On the band gap, mean nearest-neighbour distance and ionisation energy of films with (010) faces

The band gap, mean nearest-neighbour distance and ionisation energy of 10 films with (010) faces were calculated with PBEsol by means of Quantum ESPRESSO. The values are reported in the table below.

```
crystal         crystal structure    film  band gap (eV)  mean nearest-neighbour distance (Å)  ionisation energy (eV)
SiGeO4(010)                P2_1/c   4.3 Å          3.217                                 1.74                   8.694
Li2AlGaO4(010)               C2/m   7.1 Å          2.688                                 1.90                   5.837
MgGeN2(010)                Pna2_1  13.3 Å          2.233                                 1.89                   5.529
AlBN2(010)                     Cm   5.4 Å          2.157                                 1.56                   5.134
Cd3HgTe4(010)                  Cm   4.6 Å          2.044                                 2.74                   5.458
ScInN2(010)                Pna2_1  10.6 Å          1.637                                 2.06                   4.537
YIn2Cu3O6(010)               C2/m  15.2 Å          0.831                                 1.90                   4.601
Al3Sb2As(010)                Imm2  12.7 Å          0.585                                 2.53                   4.923
Al3SbAs2(010)                Imm2  12.4 Å          0.490                                 2.49                   4.865
Ba2Sn(010)                   Pnma  11.1 Å          0.230                                 3.42                   2.486
```

- Among the crystals listed, SiGeO4(010) has the largest band gap, at 3.217 eV, whereas the smallest band gap, 0.230 eV, belongs to Ba2Sn(010).
- The band gap and the ionisation energy are broadly related in the same sense, a larger band gap usually going with a higher ionisation energy.
- The tendency does not hold for ScInN2(010) and Al3Sb2As(010). Here ScInN2(010) has the larger band gap (1.637 eV, against 0.585 eV for Al3Sb2As(010)), but its ionisation energy, 4.537 eV, is lower than the 4.923 eV found for Al3Sb2As(010).
- The 3 crystals that contain oxygen have a mean band gap of 2.245 eV, while the mean for the remaining crystals is 1.339 eV.